Band gap and effective electron mass of crystals that contain hydrogen

The following table contains calculated values of the band gap and effective electron mass for 7 crystals that contain hydrogen. The calculations were carried out in VASP 6.6.1 with PBEsol. Relaxation of the crystal structures had been carried out with PBE in advance. The values of the mean atomic mass follow directly from the chemical formula and are not calculated results.

```
crystal             band gap (eV)  electron mass (mₑ)  mean atomic mass (u)
Ga2P3H3O9 (P6_3/m)            5.1               0.781                 22.32
Rb2KScH6 (Fm-3m)              2.8               0.770                 26.10
Sc2P3H3O9 (P6_3/m)            4.6               1.880                 19.40
NaZr2HO5 (Cm)                 2.8               1.402                 31.83
BaTiH2Se2 (Pmm2)              0.6               0.622                 57.53
BaTiH2S2 (Pmm2)               0.6               0.480                 41.89
NbBiH2O6 (R-3)                0.8               0.860                 39.99
```

For most entries, a higher mean atomic mass is accompanied by a smaller band gap. This does not hold for Ga2P3H3O9 and Sc2P3H3O9. The mean atomic mass of Ga2P3H3O9 is higher (22.32 u against 19.40 u), but its band gap is larger (5.1 eV against 4.6 eV).